On the band gap and maximum atomic spin moment of crystals of space group P-1

Below are band gap and maximum atomic spin moment of 8 crystals of space group P-1, all computed with r2SCAN using the unnamed plane-wave code. Structures were relaxed beforehand with PBEsol.

| crystal | band gap (eV) | max. spin moment of an atom (μB) |
|---|---|---|
| CuPbF6 | 0.0 | 0.855 |
| HfTi2VO8 | 0.3 | 0.801 |
| TiCuF6 | 0.9 | 0.805 |
| CuSnF6 | 1.0 | 0.805 |
| V2NiO6 | 1.4 | 1.536 |
| Nb2NiO6 | 2.1 | 1.615 |
| Ta2NiO6 | 2.3 | 1.629 |
| NiP2O6 | 2.5 | 1.676 |

A larger maximum atomic spin moment mostly goes with a larger band gap. Compared with TiCuF6, CuPbF6 has a larger maximum atomic spin moment (0.855 μB, 0.805 μB) and still a smaller band gap (0.0 eV, 0.9 eV).